**Data set: effective hole mass, mean nearest-neighbour distance and band gap of crystals that contain nitrogen**

We calculate the effective hole mass, mean nearest-neighbour distance and band gap of 7 crystals that contain nitrogen with revPBE+D3(BJ), running SIESTA 5.4.2, and collect the results in this table. We derive the mean atomic mass from the chemical formula, not from the calculations.

```
crystal	structure	hole mass (mₑ)	mean nearest-neighbour distance (Å)	band gap (eV)	mean atomic mass (u)
ZnSnN2	Pna2_1	0.2	2.0581	0.342	53.0
ZnSiN2	R3m	0.6	1.7783	0.836	30.4
AlIn2N3	Cmc2_1	0.4	1.9858	1.098	49.8
ZnGeN2	Pna2_1	0.5	1.9141	1.963	41.5
ZnSiN2	Pna2_1	1.2	1.8125	3.719	30.4
AlN	wurtzite	0.6	1.8803	4.500	20.5
Li2PNO2	Cmc2_1	4.8	1.7017	6.043	15.1
```

At 4.8 mₑ, the effective hole mass of Li2PNO2 is the largest in the table. ZnSnN2 sits at the other end with 0.2 mₑ. The effective hole mass and the mean nearest-neighbour distance tend to move in opposite directions: a larger effective hole mass usually comes with a smaller mean nearest-neighbour distance. Compare ZnSiN2 (Pna2_1) with ZnSiN2 (R3m): ZnSiN2 (Pna2_1) has a larger effective hole mass (1.2 mₑ against 0.6 mₑ), and still its mean nearest-neighbour distance is larger (1.8125 Å against 1.7783 Å). The effective hole mass declines at each step of the series ZnSiN2 (Pna2_1) 1.2 mₑ, ZnGeN2 0.5 mₑ, ZnSnN2 0.2 mₑ, in which one element descends its group.

Expect band gaps from revPBE+D3(BJ) to be smaller than measured band gaps in most cases.